A table of lattice parameter b and lattice parameter a for crystals of space group Immm that contain carbon

For 13 crystals of space group Immm that contain carbon, lattice parameter b and lattice parameter a were computed with GPAW 26.7.0 at the PBE level and are collected below.

```
crystal,b (Å),a (Å)
ZrTa2C3,4.55,3.2102
TiTa2C3,4.44,3.1360
Sc3CoC4,4.34,3.4265
Sc3FeC4,4.35,3.3821
NbV3SiC3,4.58,4.4687
TaNb2CN2,4.43,3.1341
ZrHf2C3,4.67,3.3041
HfTa2C3,4.53,3.2014
Hf2TaC3,4.59,3.2440
TaNb2C3,4.47,3.1682
Sc3NiC4,4.37,3.4436
Ta2NbV2C5,4.38,3.0951
TiNb2C3,4.43,3.1367
```

We see no systematic dependence of lattice parameter b on lattice parameter a here. Across the set, lattice parameter a spans 3.0951 Å (Ta2NbV2C5) to 4.4687 Å (NbV3SiC3).